Calculated Young's modulus and density of crystals that contain antimony

The following 16 crystals that contain antimony are shown with Young's modulus and density. The calculations used PET-OMat-S+D3(BJ) and were run in UPET 0.3.1. The mean atomic mass needs no calculation. The formula alone fixes it.

```
crystal               Young's modulus (GPa)  density (g/cm³)  mean atomic mass (u)
AlGaSbP (Pmm2)                         91.6             4.26                  62.4
Ga5SbAsP3 (P1)                        107.7             4.78                  63.8
Al2GaSb2P (P3m1)                       80.3             4.27                  66.4
Sb2S3 (P-3m1)                          43.4             4.67                  67.9
Sb2S3 (R-3m)                           51.0             4.73                  67.9
GaAlSb2 (Cm)                           73.7             4.87                  85.1
Ga4In4Sb4AsP3 (P3m1)                   69.5             5.26                  87.1
Ga2In3Sb2As3 (R3m)                     62.5             5.50                  95.2
AlGaInSb3 (Cm)                         60.8             5.16                  96.1
Sb4SeS3I4 (Pm)                         32.6             5.51                  97.5
ScSb3Te2Se4 (R3m)                      50.6             5.94                  98.1
GaIn3Sb3As (Aem2)                      56.8             5.59                 106.8
Sb2Te2Se (Cm)                          48.2             6.39                 115.5
BiSb3Te6 (C2/m)                        40.5             6.85                 134.0
Bi2Sb2Te5Se (P2/m)                     45.1             7.20                 137.8
Bi3SbI12 (R3)                          17.1             5.66                 142.0
```

The Young's modulus ranges from 17.1 GPa for Bi3SbI12 to 107.7 GPa for Ga5SbAsP3. A higher mean atomic mass goes with a lower Young's modulus in most cases here. One exception is GaIn3Sb3As against Sb2S3 (P-3m1). GaIn3Sb3As has the higher mean atomic mass (106.8 u against 67.9 u), but its Young's modulus is higher: 56.8 GPa against 43.4 GPa. Crystals that contain phosphorus, 4 of them, have a mean Young's modulus of 87.3 GPa. The remaining ones have a mean of 48.5 GPa.